A comparison of density and lattice parameter a across crystals of the CsCl type

This table collects calculated density and lattice parameter a for 8 crystals of the CsCl type. The calculations were carried out in VASP with r2SCAN. It should be said that the mean atomic mass is taken from the formula and is not an output of the calculations.

| crystal | mean atomic mass (u) | density (g/cm³) | a (Å) |
|---|---|---|---|
| YTl | 146.6 | 9.03 | 3.78 |
| ZnCu | 64.5 | 8.58 | 2.92 |
| SiC | 20.0 | 3.70 | 2.62 |
| AlIr | 109.6 | 13.56 | 2.99 |
| TbTl | 181.7 | 11.03 | 3.80 |
| InP | 72.9 | 6.08 | 3.42 |
| NiSi | 43.4 | 6.57 | 2.80 |
| HfC | 95.3 | 13.27 | 2.88 |

There is a general tendency for the lattice parameter a to be larger where the mean atomic mass is higher. AlIr and InP are a case where the tendency fails, since AlIr has the higher mean atomic mass (109.6 u compared with 72.9 u) but a lattice parameter a that is smaller (2.99 Å compared with 3.42 Å). Of the crystals in the table, TbTl has the largest lattice parameter a (3.80 Å) and SiC has the smallest lattice parameter a (2.62 Å).